**Crystals that contain copper: formation energy, density and volume per atom**

What follows is a table of 10 crystals that contain copper. For each, the formation energy, density and volume per atom come from calculations with PBEsol, carried out in GPAW.

| crystal | structure | formation energy (eV/atom) | density (g/cm³) | volume per atom (Å³) |
|---|---|---|---|---|
| Zn4CoCu2Au | Pmmm | -0.10 | 10.39 | 12.876 |
| In2Cu3Ag3 | Pmm2 | 0.16 | 9.41 | 16.416 |
| InCu2 | P6_3/mmc | 0.05 | 9.12 | 14.677 |
| TiNbCu6 | Pmm2 | -0.02 | 8.49 | 12.764 |
| Al3Cu12Sn | P-6m2 | -0.14 | 7.95 | 12.556 |
| Al2NiCu4Ag | R3m | -0.17 | 7.82 | 12.598 |
| Ba2ScCu3O7 | Pmmm | -1.81 | 6.29 | 12.631 |
| Cu2IF | P3m1 | -0.44 | 6.08 | 18.648 |
| NbCu3Se4 | P-43m | -0.49 | 5.67 | 21.957 |
| Cs2GaCuCl6 | P-3m1 | -1.42 | 3.83 | 26.505 |

Crystals with a higher formation energy tend to have a higher density as well. Compare InCu2 and Zn4CoCu2Au: the formation energy is higher for InCu2 (0.05 eV/atom, against -0.10 eV/atom), while the density is lower (9.12 g/cm³, against 10.39 g/cm³). Of all the crystals in the table, Zn4CoCu2Au has the highest density, at 10.39 g/cm³, and Cs2GaCuCl6 has the lowest, at 3.83 g/cm³.